Results for crystals of four elements: volumes per atom

This section turns to 15 crystals of four elements, whose volumes per atom were computed with PBE as implemented in GPAW and are listed in the table that follows. The mean atomic mass listed in the table is not a result of the calculations but follows directly from the chemical formula.

```
crystal              mean atomic mass (u)  volume per atom (Å³)
InTlAsBr (Fmmm)                       119                 31.00
CsLu2AsC (P4mm)                       114                 33.18
NaLiAu2Te2 (P-3m1)                    113                 25.71
BaPd2SbP (P4mm)                       101                 23.79
AlGaInSb3 (Pmn2_1)                     96                 31.86
Ga6BiSbAs4 (Pmn2_1)                    87                 26.44
Ba2VAlSe6 (P4/mmm)                     83                 25.65
AlGaIn2As4 (Fmm2)                      78                 26.39
AlGa4Sb2As3 (Cm)                       77                 26.19
Al2GaIn2As5 (Cm)                       73                 25.80
AlIn2As2N (I-4m2)                      70                 22.44
Ta2NbWO8 (P2/m)                        64                 11.81
Ti2ZnNiO6 (R3)                         32                 10.43
NiH2SeO5 (C2/c)                        24                 10.76
SrLi2CdH6 (P4/mmm)                     22                 10.00
```

There is a general tendency for the mean atomic mass to increase along with the volume per atom: a larger volume per atom usually goes together with a higher mean atomic mass. An exception can be seen in AlGaIn2As4 compared with BaPd2SbP, since AlGaIn2As4 has a larger volume per atom (26.39 Å³ as opposed to 23.79 Å³) but a lower mean atomic mass (78 u as opposed to 101 u). A further exception is found for Ga6BiSbAs4 and NaLiAu2Te2. Of the two, Ga6BiSbAs4 has the larger volume per atom (26.44 Å³ against 25.71 Å³), yet its mean atomic mass of 87 u is lower than the 113 u of NaLiAu2Te2. Within this set, CsLu2AsC has the largest volume per atom, at 33.18 Å³, whereas SrLi2CdH6 has the smallest volume per atom, at 10.00 Å³. It should be kept in mind that such calculations do not establish whether every one of these crystals can be synthesised, and some are known only as hypothetical structures.